The formation energy and elastic constant C33 of crystals of space group P-4m2 that contain oxygen

Below you will find 7 crystals of space group P-4m2 that contain oxygen. Their formation energy and elastic constant C33 were calculated with SevenNet-0, and SevenNet 0.13.0 was the program used.

```
crystal     formation energy (eV/atom)  C33 (GPa)
Rb3K3Ag2O2                     -0.5822         36
MgZnO2                         -2.0564        144
TiNbO4                         -2.6501        167
ZrNbO4                         -2.8128        182
ZrHfNb2O8                      -2.8594        196
HfNbO4                         -2.9069        211
Zr2HfNbO8                      -3.1218        217
```

A quick scan shows that the formation energy ranges from -3.1218 eV/atom for Zr2HfNbO8 up to -0.5822 eV/atom for Rb3K3Ag2O2. Here the order by formation energy is precisely the opposite of the order by elastic constant C33 for every crystal in the table. Here is a series in which only one element moves down its group: TiNbO4 -2.6501 eV/atom, ZrNbO4 -2.8128 eV/atom, HfNbO4 -2.9069 eV/atom. The formation energy drops with each step. If we average separately, the 3 crystals that contain hafnium reach a mean formation energy of -2.9627 eV/atom, and the rest reach -2.0254 eV/atom.